Listed here are 6 crystals of space group I4_1md that contain oxygen together with their mean nearest-neighbour distance and lattice parameter c, each obtained from a PBE+D3(BJ) calculation in CP2K 2026.2.

```json
[
  {"crystal": "PbCO4", "mean nearest-neighbour distance (Å)": 1.61, "c (Å)": 8.6163},
  {"crystal": "SiGeO4", "mean nearest-neighbour distance (Å)": 1.80, "c (Å)": 5.6163},
  {"crystal": "SnSiO4", "mean nearest-neighbour distance (Å)": 1.82, "c (Å)": 5.9592},
  {"crystal": "SiPbO4", "mean nearest-neighbour distance (Å)": 1.83, "c (Å)": 6.1044},
  {"crystal": "GeSnO4", "mean nearest-neighbour distance (Å)": 1.94, "c (Å)": 6.1864},
  {"crystal": "GePbO4", "mean nearest-neighbour distance (Å)": 1.94, "c (Å)": 6.3397}
]
```

The lattice parameter c ranges from 5.6163 Å for SiGeO4 to 8.6163 Å for PbCO4. The mean nearest-neighbour distance does not follow the lattice parameter c in any clear way here. For the 3 crystals in the table that contain silicon, the mean lattice parameter c comes to 5.8933 Å. The remaining crystals have a mean of 7.0475 Å.